**Crystals of three elements: volume per atom and density**

Calculations with PET-MAD-S 1.6 in UPET provided the volume per atom and density for the 11 crystals of three elements in the following table. From the formula alone follows the mean atomic mass, so this column is not a calculated result.

\begin{tabular}{lrrrr}
\hline
crystal & structure & volume per atom (Å³) & density (g/cm³) & mean atomic mass (u) \\
\hline
Ag7Au2Sn3 & Amm2 & 19.51 & 10.676 & 125.43 \\
Ba4SrAl9 & R3m & 27.30 & 3.823 & 62.84 \\
NaAsF6 & Fm-3m & 15.91 & 2.765 & 26.49 \\
NiPdGe & P4/nmm & 13.54 & 9.716 & 79.25 \\
NbRu2Mo & P4/mmm & 15.20 & 10.681 & 97.75 \\
NbAsF & Cmmm & 17.18 & 6.020 & 62.28 \\
Ba2MgCl6 & P-3m1 & 28.98 & 3.258 & 56.85 \\
Mg10Al3Tl & Cm & 21.56 & 2.907 & 37.74 \\
Mg2SnO4 & spinel & 11.25 & 4.877 & 33.05 \\
Ca2NF & R-3m & 15.46 & 3.039 & 28.29 \\
Zr4AgAu & P4/mmm & 21.32 & 8.693 & 111.62 \\
\hline
\end{tabular}

- Where the mean atomic mass is higher, the density is in most cases higher too.
- Compared with Mg2SnO4, Ba2MgCl6 has the higher mean atomic mass (56.85 u against 33.05 u), but its density, 3.258 g/cm³, is lower than the 4.877 g/cm³ of Mg2SnO4.
- With a volume per atom of 28.98 Å³, against 11.25 Å³ for Mg2SnO4, Ba2MgCl6 ends up less dense even though its atoms weigh more.
- At 10.681 g/cm³, the density of NbRu2Mo is the highest in the table, while NaAsF6 has the lowest, 2.765 g/cm³.
- Split by whether they contain magnesium, the crystals give mean values of density of 3.681 g/cm³ for the 3 that do and 6.927 g/cm³ for those that do not.